For 9 crystals with the zinc-blende structure, the lattice parameter a, elastic constant C11 and longitudinal speed of sound listed here were calculated with PET-OMat-S, using UPET.

| crystal | a (Å) | C11 (GPa) | longitudinal speed of sound (km/s) |
|---|---|---|---|
| TiC | 4.736 | 204.5 | 7.78 |
| TaC | 4.835 | 280.4 | 5.12 |
| CuCl | 5.403 | 59.4 | 3.96 |
| CuSe | 5.493 | 76.9 | 3.81 |
| MgSe | 5.999 | 57.5 | 4.56 |
| CdSe | 6.208 | 56.8 | 3.51 |
| GePb | 6.449 | 54.8 | 2.99 |
| MgTe | 6.513 | 36.1 | 3.37 |
| CdTe | 6.627 | 44.1 | 3.05 |

- A larger lattice parameter a is, for the most part, accompanied by a lower longitudinal speed of sound.
- Against this tendency, MgSe has a larger lattice parameter a than CuCl (5.999 Å against 5.403 Å) but a higher longitudinal speed of sound (4.56 km/s against 3.96 km/s).
- With 7.78 km/s, TiC has the highest longitudinal speed of sound in the table, and GePb has the lowest, at 2.99 km/s.